We compute the outward shift of the neighbours, maximum gap near the Fermi level and maximum shift of a host atom of 7 oxygen vacancies in crystals that contain oxygen with r2SCAN, using VASP 6.6.1, and collect the results in the table.

```
crystal     crystal structure                                               defect  mean outward shift of neighbours (Å)  max. gap near the Fermi level (eV)  max. shift of a host atom (Å)
MgZn2Cd3O6               P3m1            O vacancy (site 5 of 6), cell of 35 atoms                                 -0.30                               0.861                            0.3
ZnCdO2                   P3m1  O vacancy (next to 3 Cd and 1 Zn), cell of 35 atoms                                 -0.20                               1.202                            0.3
ScAl3O6                    Cm  O vacancy (next to 1 Al and 2 Sc), cell of 29 atoms                                 -0.11                               2.056                            0.2
Mg2SiO4                spinel                          O vacancy, cell of 27 atoms                                 -0.09                               3.063                            0.1
MgZn2O3                 P-3m1           O vacancy (next to 6 Zn), cell of 23 atoms                                 -0.07                               1.670                            0.4
MgZnO2                 P4/mmm  O vacancy (next to 4 Mg and 2 Zn), cell of 31 atoms                                 -0.03                               2.071                            0.2
ZrTiPb2O6                P4mm           O vacancy (next to 2 Ti), cell of 29 atoms                                  0.16                               1.325                            0.3
```

A larger maximum gap near the Fermi level tends to go with a smaller maximum shift of a host atom in this set. An exception is the O vacancy in MgZn2O3, whose maximum gap near the Fermi level of 1.670 eV is larger than that of the O vacancy in MgZn2Cd3O6 (0.861 eV), while its maximum shift of a host atom, 0.4 Å, is larger than that of the O vacancy in MgZn2Cd3O6, 0.3 Å. The table places the O vacancy in Mg2SiO4 at the top in maximum gap near the Fermi level, with 3.063 eV, and the O vacancy in MgZn2Cd3O6 at the bottom, with 0.861 eV.